Calculated electron affinity and band gap for 19 single layers follow. Method: r2SCAN, program: GPAW. Structures were relaxed beforehand with r2SCAN+D3(BJ).

| crystal | electron affinity (eV) | band gap (eV) |
|---|---|---|
| Hf2SnS6 | 5.45 | 1.45 |
| MnS2 | 5.29 | 0.81 |
| Sn4TeSe4S3 | 5.25 | 1.02 |
| SnSe2 | 5.21 | 1.13 |
| SnS2 | 5.14 | 1.97 |
| HfS2 | 5.06 | 1.65 |
| PtSnS4 | 4.95 | 1.45 |
| HfSe2 | 4.91 | 0.99 |
| MoS2 | 4.39 | 1.75 |
| Pt2SnSe4S2 | 4.34 | 1.93 |
| Bi2Te3 | 4.31 | 1.30 |
| InSe | 4.21 | 2.03 |
| SbI3 | 3.86 | 2.46 |
| AlSe | 3.74 | 2.31 |
| InTe | 3.72 | 1.95 |
| CdCl2 | 3.69 | 4.66 |
| GaS | 3.66 | 2.84 |
| SiH | 2.82 | 2.45 |
| CdH2O2 | 1.77 | 2.90 |

In most pairs of crystals, the one with the larger electron affinity has the smaller band gap. An exception: SnS2 has a larger electron affinity than Bi2Te3 (5.14 eV, 4.31 eV), while its band gap of 1.97 eV is larger than the 1.30 eV of Bi2Te3.

Likewise, Hf2SnS6 does not follow the tendency when set against HfSe2. Its electron affinity is larger (5.45 eV compared with 4.91 eV), and still its band gap is larger (1.45 eV compared with 0.99 eV). Mean electron affinity: 5.06 eV for the 6 crystals that contain tin, 3.96 eV for the rest.